## Computed formation energy, band gap and effective electron mass across crystals that contain potassium

Using VASP with r2SCAN, we obtained the formation energy, band gap and effective electron mass of 12 crystals that contain potassium, listed below.

\begin{tabular}{lrrrr}
\hline
crystal & structure & formation energy (eV/atom) & band gap (eV) & electron mass (mₑ) \\
\hline
KNaTa2O6 & R3 & -2.88 & 4.96 & 3.1 \\
KInF4 & I-4m2 & -2.75 & 4.85 & 0.7 \\
KLaGeO4 & P4/nmm & -2.57 & 2.10 & 0.4 \\
K2GeSnCl6 & Pm & -1.53 & 3.42 & 1.7 \\
K2PtBr4 & P4/mmm & -1.40 & 1.69 & 0.7 \\
K2PbBr6 & P4/mnc & -1.34 & 0.95 & 0.4 \\
K3NbSe4 & R3c & -1.32 & 2.04 & 1.1 \\
K4NbVAg2S8 & F222 & -1.16 & 1.65 & 4.1 \\
K3LiO2 & Pn-3m & -1.15 & 2.06 & 0.5 \\
KPb2BiO6 & I-42m & -1.14 & 1.16 & 2.8 \\
K4CdSb2 & R-3m & -0.56 & 1.15 & 0.2 \\
Cs3K2AgSb2 & R-3m & -0.55 & 1.51 & 0.2 \\
\hline
\end{tabular}

The formation energy and the band gap broadly move in opposite directions: where the formation energy is higher, the band gap is mostly smaller. Compare K3LiO2 and K2PbBr6: the formation energy is higher for K3LiO2 (-1.15 eV/atom against -1.34 eV/atom), while the band gap of K3LiO2 is larger (2.06 eV against 0.95 eV). The formation energy ranges from -2.88 eV/atom for KNaTa2O6 to -0.55 eV/atom for Cs3K2AgSb2.